## Minimum direct gap and lattice parameter a in crystals of space group P3m1 that contain sulfur

The table below lists the minimum direct gap and lattice parameter a of 13 crystals of space group P3m1 that contain sulfur, all calculated with WC in SIESTA 5.4.2.

| crystal | minimum direct gap (eV) | a (Å) |
|---|---|---|
| LuCuS2 | 2.02 | 3.815 |
| MgZnSeS | 1.70 | 4.013 |
| Cd8Se3S5 | 0.68 | 4.169 |
| ZnPbSeS | 0.94 | 4.094 |
| MgCdS2 | 2.03 | 4.080 |
| Zn3CdS4 | 1.68 | 3.851 |
| Cd2SeS | 0.70 | 4.222 |
| CdZnS2 | 1.47 | 3.958 |
| Mg5HgSe2S4 | 1.36 | 4.159 |
| Ca3SiS | 0.78 | 4.597 |
| AlAgS2 | 1.80 | 3.508 |
| LiAlS2 | 1.42 | 3.781 |
| Be3Cd3Se5S | 0.94 | 3.882 |

The largest lattice parameter a belongs to Ca3SiS (4.597 Å), while AlAgS2 has the smallest (3.508 Å). There is a general tendency in the table for a larger minimum direct gap to go along with a smaller lattice parameter a. One exception is MgCdS2. Its minimum direct gap of 2.03 eV is larger than the 1.42 eV of LiAlS2, but its lattice parameter a, at 4.080 Å, is larger than that of LiAlS2, at 3.781 Å.

A calculation of this sort does not reveal whether all of these crystals can be synthesised. Several may exist only on paper.